Below we give the lattice parameter a, band gap and elastic constant C12 for 8 crystals with the cubic perovskite structure, as calculated with PBEsol in Quantum ESPRESSO 7.5.

\begin{tabular}{lrrr}
\hline
crystal & a (Å) & band gap (eV) & C12 (GPa) \\
\hline
YAlO3 & 3.68 & 2.82 & 120.2 \\
LiPbBr3 & 5.82 & 1.30 & 5.6 \\
GaBiO3 & 3.85 & 1.29 & 127.2 \\
TiSnO3 & 3.90 & 1.00 & 127.6 \\
CsSnI3 & 6.16 & 0.16 & 4.8 \\
RbCuF3 & 4.05 & 0.00 & 64.6 \\
LaCuO3 & 3.82 & 0.00 & 121.6 \\
CaWO3 & 3.93 & 0.00 & 105.5 \\
\hline
\end{tabular}

The elastic constant C12 and the lattice parameter a run in opposite directions: where the elastic constant C12 is higher, the lattice parameter a is usually smaller. One exception is TiSnO3: its elastic constant C12 is higher than that of YAlO3 (127.6 GPa against 120.2 GPa), yet its lattice parameter a is larger (3.90 Å against 3.68 Å). The table spans elastic constant C12 values between 4.8 GPa, for CsSnI3, and 127.6 GPa, for TiSnO3.